**Electron affinity, ionisation energy and band gap in a set of films that contain silicon**

We calculated the electron affinity, ionisation energy and band gap of 8 films that contain silicon with r2SCAN+D3(BJ), using GPAW. The table shows the results. Before these calculations, the structures were relaxed with a different method, PBEsol.

\begin{tabular}{lrrrrr}
\hline
crystal & crystal structure & film & electron affinity (eV) & ionisation energy (eV) & band gap (eV) \\
\hline
SiGeSn2(11-20) & R3m & 4.3 Å, H-capped & 3.048 & 5.072 & 2.024 \\
SiGeO4(100) & P2\_1 & 4.4 Å & 3.759 & 8.751 & 4.991 \\
Si3N4(0001) & P6\_3/m & 4.4 Å & 4.314 & 6.001 & 1.687 \\
Si2Sn(11-20) & P3m1 & 6.2 Å, H-capped & 3.228 & 4.913 & 1.685 \\
SiC(110) & zinc blende & 4.6 Å, H-capped & 2.349 & 5.454 & 3.105 \\
BeSiP2(11-20) & R3m & 7.2 Å & 5.014 & 5.706 & 0.692 \\
GeSiC2(11-20) & R3m & 9.5 Å, H-capped & 2.462 & 4.963 & 2.500 \\
SrSi2(11-20) & R-3m & 5.8 Å & 1.900 & 2.086 & 0.186 \\
\hline
\end{tabular}

Crystals with a higher ionisation energy mostly have a larger electron affinity as well. SiC(110) goes against this tendency: its ionisation energy is higher than that of Si2Sn(11-20) (5.454 eV against 4.913 eV), yet its electron affinity is smaller (2.349 eV against 3.228 eV). Another exception is found for SiGeO4(100). With 8.751 eV, its ionisation energy is higher than the 5.706 eV of BeSiP2(11-20), but its electron affinity (3.759 eV) is smaller than that of BeSiP2(11-20) (5.014 eV). The electron affinity of BeSiP2(11-20), 5.014 eV, is the largest value in the table, and that of SrSi2(11-20), 1.900 eV, is the smallest.